Using VASP 6.6.1 at the MS-B86bl level, we have calculated the formation energy and density of states near the Fermi level of 9 crystals that contain tungsten. The results are collected in the table below.

| crystal | structure | formation energy (eV/atom) | DOS within 0.2 eV of the Fermi level (states/eV per atom) |
|---|---|---|---|
| HfTaWC3 | Imm2 | -0.453 | 0.325 |
| NbW2Si6 | C222 | -0.340 | 0.238 |
| Ta4W5 | P-3m1 | -0.113 | 0.610 |
| VW | Fd-3m | -0.108 | 0.914 |
| TaW2Mo3 | P4/mmm | -0.102 | 0.482 |
| Nb4W5 | P-3m1 | -0.071 | 0.524 |
| TiW | Fd-3m | -0.021 | 1.487 |
| Ti4W5 | P-3m1 | 0.026 | 1.297 |
| Al4W5 | P-3m1 | 0.162 | 0.786 |

A higher density of states near the Fermi level is, for the most part, accompanied by a higher formation energy. Ta4W5 and TaW2Mo3 run counter to this tendency. The density of states near the Fermi level of Ta4W5 (0.610 states/eV per atom) exceeds that of TaW2Mo3 (0.482 states/eV per atom), whereas the formation energy of Ta4W5 (-0.113 eV/atom) is lower than that of TaW2Mo3 (-0.102 eV/atom). Values of the density of states near the Fermi level range from 0.238 states/eV per atom for NbW2Si6 to 1.487 states/eV per atom for TiW. Averaged over the 3 crystals that contain tantalum, the density of states near the Fermi level is 0.472 states/eV per atom. For the other crystals the mean is 0.874 states/eV per atom.